**Mean nearest-neighbour distance, band gap and formation energy in crystals that contain cadmium**

This table covers 7 crystals that contain cadmium. Its columns hold the mean nearest-neighbour distance, band gap and formation energy, which we obtain from PBE+SOC calculations in SIESTA. We obtain the mean atomic mass from the formula alone, not from the calculations.

| crystal | structure | mean atomic mass (u) | mean nearest-neighbour distance (Å) | band gap (eV) | formation energy (eV/atom) |
|---|---|---|---|---|---|
| MgZn2CdS4 | Pm | 49.5 | 2.4111 | 1.879 | −0.93 |
| Cs2CdHgH6 | Fm-3m | 58.5 | 2.3224 | 0.000 | −0.10 |
| CsCdF3 | cubic perovskite | 60.5 | 2.4439 | 3.343 | −2.70 |
| Cs2CdHgF6 | Fm-3m | 69.3 | 2.4668 | 2.026 | −2.44 |
| Cs2CdHgCl6 | Fm-3m | 79.2 | 2.8885 | 0.765 | −1.57 |
| CaCdAsI | Pmm2 | 88.6 | 2.7940 | 1.148 | −0.79 |
| SrCd | CsCl type | 100.0 | 3.4921 | 0.000 | −0.36 |

Where the formation energy is higher, the band gap tends to be smaller. The tendency fails for MgZn2CdS4 against Cs2CdHgCl6: the formation energy of MgZn2CdS4 is higher (−0.93 eV/atom versus −1.57 eV/atom), and still its band gap is larger (1.879 eV versus 0.765 eV).